Crystals that contain selenium: Poisson's ratio, longitudinal speed of sound and mean nearest-neighbour distance

Each of the 15 crystals that contain selenium below appears with its Poisson's ratio, longitudinal speed of sound and mean nearest-neighbour distance, computed with Stillinger-Weber in LAMMPS.

| crystal | Poisson's ratio | longitudinal speed of sound (km/s) | mean nearest-neighbour distance (Å) |
|---|---|---|---|
| Hg4SeS3 (P3m1) | 0.3411 | 3.461 | 2.546 |
| Cd5Te4Se (I-4m2) | 0.2922 | 3.538 | 2.757 |
| Zn2HgTe2Se (I-4m2) | 0.3360 | 3.565 | 2.592 |
| Cd7Te5SeS (Cm) | 0.2864 | 3.653 | 2.687 |
| Zn2Cd2Te3Se (Fmm2) | 0.3092 | 3.833 | 2.591 |
| Zn5CdHg2Se8 (Pm) | 0.3147 | 3.980 | 2.481 |
| Zn3CdTe3Se (R3m) | 0.3136 | 4.047 | 2.570 |
| Zn2CdTeSe2 (P3m1) | 0.3043 | 4.229 | 2.529 |
| Zn2Hg2SeS3 (P3m1) | 0.3404 | 4.256 | 2.422 |
| ZnSe (P6_3mc) | 0.3115 | 4.332 | 2.455 |
| Cd6TeSeS4 (C222) | 0.2463 | 4.417 | 2.568 |
| Cd12Te2SeS9 (P31m) | 0.2460 | 4.492 | 2.548 |
| Zn3Hg2SeS4 (R3m) | 0.3365 | 4.501 | 2.390 |
| Cd4SeS3 (P3m1) | 0.2315 | 4.667 | 2.535 |
| Zn4SeS3 (P3m1) | 0.3475 | 5.261 | 2.356 |

At 5.261 km/s, the longitudinal speed of sound of Zn4SeS3 is the highest in the table, while Hg4SeS3 has the lowest, 3.461 km/s. On the whole, the longitudinal speed of sound runs against the mean nearest-neighbour distance, with a larger mean nearest-neighbour distance usually accompanied by a lower longitudinal speed of sound. For Cd6TeSeS4 and Zn5CdHg2Se8, the tendency is reversed. Although Cd6TeSeS4 has the larger mean nearest-neighbour distance (2.568 Å against 2.481 Å), its longitudinal speed of sound of 4.417 km/s is higher than that of Zn5CdHg2Se8, 3.980 km/s. Replacing one element by the next heavier member of its group lowers the longitudinal speed of sound each time: Zn4SeS3 5.261 km/s, Cd4SeS3 4.667 km/s, Hg4SeS3 3.461 km/s. A close match in mean nearest-neighbour distance does not mean a close match in longitudinal speed of sound: Hg4SeS3 and Cd12Te2SeS9 have 2.546 Å and 2.548 Å, but 3.461 km/s and 4.492 km/s.